The table lists the minimum direct gap and electron affinity of 9 films that contain silicon, calculated with HSE06@PBE in GPAW 26.7.0. Before these calculations, the structures had been relaxed with r2SCAN.

```
crystal	crystal structure	film	minimum direct gap (eV)	electron affinity (eV)
GeSiC2(100)	P-4m2	4.7 Å, H-capped	3.816	1.8
Si2N2O(110)	Cmc2_1	18.9 Å	5.483	2.4
SiGe2(101)	I4_1/amd	3.9 Å, H-capped	2.903	2.6
Mg2Si(111)	antifluorite	14.6 Å	1.760	2.6
CaLi2SiO4(100)	I-42m	5.0 Å	5.204	2.7
Si4GeSn(11-20)	P3m1	8.1 Å, H-capped	1.791	3.2
Si3As3N(0001)	P6_3/m	9.6 Å	1.922	3.9
BeSiAs2(110)	I-42d	11.3 Å	1.738	4.5
Rb2SiI5Br(100)	I4mm	15.8 Å	1.202	5.1
```

Where the electron affinity is larger, the minimum direct gap is usually smaller. Compared with Mg2Si(111), Si3As3N(0001) has the larger electron affinity (3.9 eV against 2.6 eV) and still the larger minimum direct gap (1.922 eV against 1.760 eV). Of the crystals listed, Si2N2O(110) has the largest minimum direct gap, at 5.483 eV, and Rb2SiI5Br(100) the smallest, at 1.202 eV.